### Volume per atom and minimum direct gap of crystals of two elements

Here we have 9 crystals of two elements. For each one, the volume per atom and minimum direct gap were calculated with r2SCAN in GPAW 26.7.0.

| crystal | structure | volume per atom (Å³) | minimum direct gap (eV) |
|---|---|---|---|
| PdS | P4_2/m | 17.407 | 0.27 |
| GaP | Pa-3 | 18.942 | 0.54 |
| SiGe2 | Imm2 | 21.902 | 1.32 |
| Na2S3 | Cmc2_1 | 21.248 | 1.59 |
| RbAu | CsCl type | 34.469 | 1.88 |
| CaC2 | I4/mmm | 15.983 | 2.72 |
| AsF3 | Fm-3m | 9.689 | 3.07 |
| Li2O | antifluorite | 8.229 | 5.93 |
| LiF | rock salt | 8.193 | 10.01 |

Now compare the volume per atom with the minimum direct gap. Crystals whose volume per atom is larger mostly have a smaller minimum direct gap. This is a tendency, not a strict rule. RbAu and PdS break the pattern. The volume per atom of RbAu is larger: 34.469 Å³ against 17.407 Å³. But its minimum direct gap is larger: 1.88 eV against 0.27 eV. Li2O and LiF almost match in volume per atom: 8.229 Å³ against 8.193 Å³. In minimum direct gap they differ clearly: 5.93 eV against 10.01 eV. LiF has the largest minimum direct gap here, 10.01 eV. PdS has the smallest, 0.27 eV.